Table of densities of states near the Fermi level for crystals of space group P-3m1

Calculated values of densities of states near the Fermi level for 9 crystals of space group P-3m1 follow. Method: r2SCAN+rVV10. Program: VASP. The crystal structures were relaxed beforehand with PBE+D3(BJ). Mean atomic mass is derived from composition and is not a calculated result.

```
crystal     DOS within 0.2 eV of the Fermi level (states/eV per atom)  mean atomic mass (u)
Pt2SnTe6                                                        0.425                 141.6
ZrTiSe4                                                         0.135                  75.8
GaSbCl                                                          0.323                  75.6
AlBSb2                                                          0.366                  70.3
NaTi3Se6                                                        0.417                  64.0
TiNb2Se2S4                                                      0.460                  57.8
AlBAs2                                                          0.319                  46.9
LiTi3S6                                                         0.341                  34.3
AlBP2                                                           0.285                  24.9
```

No clear link between mean atomic mass and density of states near the Fermi level appears here. In the series AlBP2 0.285 states/eV per atom, AlBAs2 0.319 states/eV per atom, AlBSb2 0.366 states/eV per atom, one element moves down its group and the density of states near the Fermi level rises at each step.